The table below lists the surface energy, band gap and mean nearest-neighbour distance of 8 films that contain cadmium, all calculated with PBEsol in SIESTA 5.4.2.

\begin{tabular}{lrrrrr}
\hline
crystal & crystal structure & film & surface energy (J/m²) & band gap (eV) & mean nearest-neighbour distance (Å) \\
\hline
CdHgS2(11-20) & R3m & 8.3 Å & 0.399 & 1.37 & 2.484 \\
CdF2(110) & fluorite & 3.9 Å & 0.601 & 3.21 & 2.235 \\
CdO(001) & rock salt & 7.1 Å & 0.864 & 0.00 & 2.341 \\
ZnCdO2(11-20) & R3m & 6.7 Å & 0.949 & 1.04 & 1.966 \\
CdPdO2(110) & Pmna & 3.5 Å & 1.099 & 0.63 & 1.998 \\
La2CdRh2(100) & P4/mbm & 7.6 Å & 1.252 & 0.00 & 2.702 \\
LiCd(111) & Fd-3m & 11.5 Å & 1.408 & 0.00 & 2.782 \\
MgCd2O3(10-10) & P-3m1 & 8.4 Å & 2.187 & 0.00 & 2.131 \\
\hline
\end{tabular}

On the whole, band gap goes down as surface energy goes up: where the surface energy is higher, the band gap tends to be smaller. Compare CdPdO2(110) and CdO(001): CdPdO2(110) has a surface energy of 1.099 J/m² and CdO(001) one of 0.864 J/m², so CdPdO2(110) has the higher surface energy. Its band gap is larger, though: 0.63 eV for CdPdO2(110), 0.00 eV for CdO(001).